Crystals that contain copper, density of states near the Fermi level and maximum atomic spin moment

This entry lists 8 crystals that contain copper together with their density of states near the Fermi level and maximum atomic spin moment, which I obtained from LDA calculations in GPAW. The crystal structures were relaxed beforehand with PBEsol, not with the method used here. The mean atomic mass is determined by the formula and is not a computed result.

```
crystal            DOS within 0.2 eV of the Fermi level (states/eV per atom)  max. spin moment of an atom (μB)  mean atomic mass (u)
TiCu (CsCl type)                                                        1.59                             0.244                    56
Co5Cu3 (R-3m)                                                           1.12                             1.530                    61
AlCoCu (Imma)                                                           1.06                             0.904                    50
AlCuRu (Imma)                                                           1.01                             0.001                    64
CuAg2Rh (P4/mmm)                                                        0.88                             0.247                    96
Co2Cu (CdI2 type)                                                       0.87                             1.548                    60
Mn2CuAgP2 (Pmm2)                                                        0.37                             2.581                    57
Cr2GaCuSe6 (R3)                                                         0.35                             2.301                    71
```

On the whole, the maximum atomic spin moment is smaller where the density of states near the Fermi level is higher. Compare Co5Cu3 with AlCuRu: the first has the higher density of states near the Fermi level (1.12 states/eV per atom against 1.01 states/eV per atom) and still the larger maximum atomic spin moment (1.530 μB against 0.001 μB). CuAg2Rh and Co2Cu have nearly the same density of states near the Fermi level (0.88 states/eV per atom and 0.87 states/eV per atom), but clearly different values of maximum atomic spin moment: 0.247 μB and 1.548 μB. Of all entries, Mn2CuAgP2 comes out with the largest maximum atomic spin moment (2.581 μB), while AlCuRu has the smallest (0.001 μB).